Calculated volume per atom and net spin moment per atom of crystals that contain titanium

Calculations with PBE in Quantum ESPRESSO 7.5 yield the volume per atom and net spin moment per atom of 9 crystals that contain titanium, which the table collects. The column of mean atomic mass follows from the chemical formula and was not calculated.

| crystal | structure | volume per atom (Å³) | net moment per atom (μB) | mean atomic mass (u) |
|---|---|---|---|---|
| HfTiV2O8 | Pm | 17.296 | 0.2 | 38.0 |
| Ti2MnCdO6 | R-3 | 11.604 | 0.5 | 35.9 |
| TiCoNiAg | P4mm | 13.659 | 0.0 | 68.3 |
| Ti3Co3Si2Ge | P-6 | 13.207 | 0.1 | 49.9 |
| TiVO4 | Pmn2_1 | 11.450 | 0.2 | 27.1 |
| SrCaTiFeO6 | F-43m | 11.220 | 0.2 | 32.7 |
| TiVW2O10 | Pmm2 | 12.282 | 0.0 | 44.7 |
| HfTiNb2O8 | Cmm2 | 11.949 | 0.2 | 45.0 |
| Ti4Cr2CN | P-3m1 | 12.862 | 0.5 | 40.2 |

With 17.296 Å³, HfTiV2O8 has the largest volume per atom of all, while the volume per atom of SrCaTiFeO6, 11.220 Å³, is the smallest in the table. The mean atomic mass and the volume per atom mostly rise together: crystals with a higher mean atomic mass usually show a larger volume per atom. HfTiNb2O8 and HfTiV2O8 depart from this pattern. The mean atomic mass is higher for HfTiNb2O8 (45.0 u) than for HfTiV2O8 (38.0 u), yet the volume per atom of HfTiNb2O8, at 11.949 Å³, is smaller than the 17.296 Å³ found for HfTiV2O8.